Calculated volume per atom and density for crystals that contain tungsten

Here are 8 crystals that contain tungsten. For each one the table gives the volume per atom and density. These are calculated values, from LDA runs in VASP 6.6.1.

```
crystal,structure,volume per atom (Å³),density (g/cm³)
WC,zinc blende,12.542,13.0
HfV2WO8,Cmmm,10.583,7.7
Nb3WO8,C222,11.136,7.3
TaAl2W,P4/mmm,15.441,11.3
WO3,P4/ncc,13.120,7.3
Ti3W3C2N4,P3m1,9.653,11.1
ZrWO5,Cc,11.835,7.1
WSiGeO6,P2,15.532,4.5
```

Of all the crystals here, WSiGeO6 has the largest volume per atom: 15.532 Å³. At the other end sits Ti3W3C2N4, with 9.653 Å³. These crystals show no clear relation between volume per atom and density. Density is mass per atom over volume per atom. Using u and Å³, the conversion factor to g/cm³ is 1.6605.